### Computed distance to the site's neighbours and change in volume per atom in point defects in crystals that contain tellurium

For this exercise I calculated the distance to the site's neighbours and change in volume per atom of 8 point defects in crystals that contain tellurium with rev-vdW-DF2, running Quantum ESPRESSO, and collected the results in the table below.

```
crystal	crystal structure	defect	mean distance to neighbours (Å)	change in volume (%)
TiMoTe2S2	P-6m2	25% Bi	2.7253	7.0
WMo3Te4Se4	P-6m2	25% Bi	2.9547	2.6
Mo2TeSe2S	P3m1	25% Br	2.7108	1.4
YGe2SbTe5	P3m1	Pb-doped, cell of 36 atoms	3.2111	0.7
WMoTeS3	P3m1	Cl-doped, cell of 24 atoms	2.5376	0.7
TiWTe4	P-6m2	25% Bi	3.0622	0.3
WMoTe3S	P3m1	8.33% I	2.7530	-0.3
Ge2As2Te5	P-3m1	25% Si	2.9112	-1.6
```

No crystal in the table has a distance to the site's neighbours above that of Pb-doped YGe2SbTe5 (3.2111 Å) or below that of Cl-doped WMoTeS3 (2.5376 Å). I find no clear connection between change in volume per atom and distance to the site's neighbours among these crystals. The 4 crystals that contain sulfur have a mean distance to the site's neighbours of 2.6817 Å. For the others the mean is 3.0348 Å.